### Calculated density of states near the Fermi level, outward shift of the neighbours, maximum shift of a host atom and defect formation energy of silicon vacancies

In the following table I have gathered the density of states near the Fermi level, outward shift of the neighbours, maximum shift of a host atom and defect formation energy of 12 silicon vacancies, which were obtained from PBEsol calculations carried out in the unnamed plane-wave code.

<table>
<tr><th>crystal</th><th>crystal structure</th><th>defect</th><th>DOS within 0.4 eV of the Fermi level (states/eV per atom)</th><th>mean outward shift of neighbours (Å)</th><th>max. shift of a host atom (Å)</th><th>defect formation energy (eV)</th></tr>
<tr><td>Si3C</td><td>Pm</td><td>Si vacancy (site 2 of 9), cell of 23 atoms</td><td>0.2</td><td>-0.50</td><td>1.14</td><td>0.435</td></tr>
<tr><td>SiGe</td><td>C2/c</td><td>Si vacancy, cell of 31 atoms</td><td>0.2</td><td>-0.42</td><td>1.13</td><td>1.392</td></tr>
<tr><td>Si3Sn</td><td>R-3m</td><td>Si vacancy (next to 4 Si), cell of 31 atoms</td><td>0.2</td><td>-0.24</td><td>0.60</td><td>3.074</td></tr>
<tr><td>Si9C</td><td>R3m</td><td>Si vacancy (site 3 of 9), cell of 39 atoms</td><td>0.1</td><td>-0.11</td><td>0.47</td><td>3.025</td></tr>
<tr><td>ThSi</td><td>P6_3/mmc</td><td>Si vacancy, cell of 31 atoms</td><td>0.6</td><td>-0.09</td><td>0.15</td><td>1.741</td></tr>
<tr><td>HfSi2</td><td>Cmcm</td><td>Si vacancy (next to 6 Hf and 2 Si), cell of 29 atoms</td><td>0.2</td><td>-0.05</td><td>0.29</td><td>0.055</td></tr>
<tr><td>Pd6Si2Ge</td><td>P3</td><td>Si vacancy (site 2 of 2), cell of 26 atoms</td><td>0.4</td><td>-0.05</td><td>0.22</td><td>2.951</td></tr>
<tr><td>Ti2Si3Ge</td><td>C2</td><td>Si vacancy (next to 2 Ge, 3 Si and 5 Ti), cell of 35 atoms</td><td>0.5</td><td>-0.03</td><td>0.11</td><td>2.493</td></tr>
<tr><td>TiNbSi4</td><td>F222</td><td>Si vacancy (10-fold site), cell of 35 atoms</td><td>0.3</td><td>-0.03</td><td>0.12</td><td>2.724</td></tr>
<tr><td>CoNiSi2</td><td>Pmn2_1</td><td>Si vacancy (site 2 of 2), −1.5% biaxial strain in the (100) plane, cell of 31 atoms</td><td>0.4</td><td>-0.02</td><td>0.11</td><td>3.580</td></tr>
<tr><td>ZrTi3Si8</td><td>Amm2</td><td>Si vacancy (next to 4 Si, 3 Ti and 1 Zr), cell of 35 atoms</td><td>0.3</td><td>-0.01</td><td>0.13</td><td>1.541</td></tr>
<tr><td>MoSiC2</td><td>P3m1</td><td>Si vacancy (site 2 of 2), cell of 31 atoms</td><td>0.4</td><td>0.25</td><td>0.29</td><td>6.522</td></tr>
</table>

In most cases, the crystals with a larger maximum shift of a host atom are the ones whose outward shift of the neighbours is smaller, so the two properties tend to change in opposite directions. One exception can be seen when comparing the Si vacancy in MoSiC2 with the Si vacancy in Ti2Si3Ge. Although the Si vacancy in MoSiC2 has the larger maximum shift of a host atom (0.29 Å against 0.11 Å), its outward shift of the neighbours of 0.25 Å is larger than that of the Si vacancy in Ti2Si3Ge, which is -0.03 Å. The mean maximum shift of a host atom of the other crystals is 0.49 Å, while the 3 that contain titanium reach a mean of 0.12 Å.

The defects are taken to be neutral, and their energies are given for atoms exchanged with the pure elements.